# Calculated effective electron mass and band gap of crystals of space group Imm2

This table contains 10 crystals of space group Imm2 together with their effective electron mass and band gap, each calculated with PBEsol as implemented in VASP. Prior to these calculations, the crystal structures were relaxed with PBE.

| crystal | electron mass (mₑ) | band gap (eV) |
|---|---|---|
| BaHfAl2O6 | 1.496 | 3.8 |
| SrHfAl2O6 | 1.162 | 4.0 |
| HfAl2PbO6 | 1.103 | 2.9 |
| ZrTi2GeO8 | 0.878 | 1.4 |
| Li3GeC2 | 0.795 | 0.9 |
| Zr2HfGeO8 | 0.620 | 2.0 |
| Si3Ge3N8 | 0.377 | 2.0 |
| HfGeSn2O8 | 0.244 | 1.4 |
| Zn3SO2 | 0.109 | 0.4 |
| Cd3TeSeS | 0.045 | 0.3 |

The effective electron mass tends to increase with the band gap: crystals whose band gap is larger mostly have a larger effective electron mass. Zr2HfGeO8 and ZrTi2GeO8 do not follow this trend. Zr2HfGeO8 has the larger band gap (2.0 eV against 1.4 eV), but its effective electron mass is smaller (0.620 mₑ against 0.878 mₑ). Si3Ge3N8 and Li3GeC2 also depart from the trend. Si3Ge3N8 has the larger band gap (2.0 eV against 0.9 eV) but the smaller effective electron mass (0.377 mₑ against 0.795 mₑ).